The table below collects the defect formation energy and density of states near the Fermi level of 9 point defects in crystals that contain bismuth, all of them calculated with PBE in VASP 6.6.1.

| crystal | crystal structure | defect | defect formation energy (eV) | DOS within 0.4 eV of the Fermi level (states/eV per atom) |
|---|---|---|---|---|
| GaBi | zinc blende | Bi interstitial, cell of 33 atoms | 1.651 | 0.2 |
| PdPtBiSb | P3m1 | Sb vacancy, cell of 35 atoms | 1.487 | 0.5 |
| InBiSb2Te6 | Imm2 | Te vacancy (site 5 of 6), cell of 29 atoms | 1.209 | 0.5 |
| Sc2GaBi3 | P-6m2 | Bi vacancy (7-fold site), cell of 23 atoms | 0.897 | 0.6 |
| Rb2Bi3 | Fmmm | Rb vacancy (8-fold site), cell of 29 atoms | 0.735 | 0.4 |
| MgSnBi2 | R3m | Bi vacancy (next to 3 Mg and 1 Sn), cell of 27 atoms | 0.717 | 0.3 |
| RbTl2Bi | I4/mmm | Rb vacancy, −0.8% biaxial strain in the (001) plane, cell of 31 atoms | 0.560 | 0.3 |
| Mn6SnBi | P-6m2 | Mn vacancy (10-fold site), cell of 23 atoms | 0.480 | 1.0 |
| In5Bi | R-3m | In-on-Bi antisite, cell of 24 atoms | 0.039 | 0.4 |

The densities of states near the Fermi level range from 0.2 states/eV per atom for the Bi interstitial in GaBi up to 1.0 states/eV per atom for the Mn vacancy in Mn6SnBi. If one sets the density of states near the Fermi level against the defect formation energy, no consistent pattern emerges for these crystals.